This table holds calculated Drude plasma energy and maximum zone-centre phonon frequency without LO shift for 10 crystals of three elements, obtained with PBEsol in VASP. The mean atomic mass was not a calculated result but followed from the formula.

| crystal | structure | mean atomic mass (u) | Drude plasma energy (eV) | max. phonon at Γ, no LO shift (cm⁻¹) |
|---|---|---|---|---|
| In4NiAu | P4/mmm | 119 | 7.08 | 188.38 |
| TaNbMo2 | Cmm2 | 116 | 7.37 | 246.25 |
| NbPtMo2 | P4/mmm | 120 | 7.40 | 254.75 |
| MgTaPt2 | P4/mmm | 149 | 5.77 | 294.17 |
| LiAuGe | P6_3/mmc | 92 | 6.55 | 342.85 |
| Ru2SiGe | P4/mmm | 76 | 5.87 | 404.24 |
| Ta2Al3Ni | R-3m | 84 | 3.46 | 554.17 |
| ZrTi2N3 | P-3m1 | 38 | 7.05 | 589.11 |
| IrRuO4 | Cmmm | 60 | 3.44 | 721.78 |
| Cu2PdH2 | I4/mmm | 47 | 5.58 | 1328.81 |

On the whole, the maximum zone-centre phonon frequency without LO shift fell as the Drude plasma energy rose, though not in every case. This did not hold for ZrTi2N3 and MgTaPt2. ZrTi2N3 had a higher Drude plasma energy (7.05 eV, against 5.77 eV for MgTaPt2), and yet its maximum zone-centre phonon frequency without LO shift was higher: 589.11 cm⁻¹ against 294.17 cm⁻¹. Of all entries, the Drude plasma energy was highest for NbPtMo2 (7.40 eV) and lowest for IrRuO4 (3.44 eV).